### Ionisation energy, band gap and surface energy for a set of films that contain selenium

The table below lists the ionisation energy, band gap and surface energy of 14 films that contain selenium, all calculated with PBEsol in GPAW.

| crystal | crystal structure | film | ionisation energy (eV) | band gap (eV) | surface energy (J/m²) |
|---|---|---|---|---|---|
| HgSe(11-20) | wurtzite | 4.3 Å | 5.46 | 1.431 | 0.15 |
| Pb5SeS4(010) | Immm | 8.9 Å | 4.42 | 0.761 | 0.29 |
| ZnBe3Cd2Te3Se3(10-10) | P31m | 18.3 Å | 5.34 | 1.526 | 0.34 |
| CuAgSnSe3(010) | Cm | 6.2 Å | 5.06 | 0.156 | 0.36 |
| Sn3Te2Se(10-10) | P-3m1 | 7.6 Å | 4.86 | 0.404 | 0.37 |
| GeSnTeSe(010) | Cm | 6.3 Å | 4.64 | 0.464 | 0.41 |
| Bi3SbTe4Se2(010) | Cm | 8.6 Å | 4.75 | 0.454 | 0.41 |
| Pb2SeS(11-20) | P3m1 | 10.4 Å | 4.49 | 0.353 | 0.42 |
| Mg2SeS(010) | Pmmn | 16.0 Å | 5.02 | 1.935 | 0.44 |
| MgZn3SeS3(010) | Cm | 9.7 Å | 6.09 | 2.513 | 0.45 |
| Zn3SeS2(11-20) | P3m1 | 7.7 Å | 5.93 | 2.252 | 0.46 |
| Sn4Pb2Te3Se3(110) | P2/m | 3.8 Å | 4.44 | 0.247 | 0.49 |
| Nb2SeCO2(100) | P2_1 | 10.9 Å | 6.45 | 0.602 | 0.49 |
| PdSeS(010) | P2_12_12_1 | 8.6 Å | 4.84 | 0.149 | 0.62 |

The highest surface energy in the table belongs to PdSeS(010), at 0.62 J/m², and the lowest to HgSe(11-20), at 0.15 J/m². Sorting the crystals by band gap does not bring any clear order to the surface energy.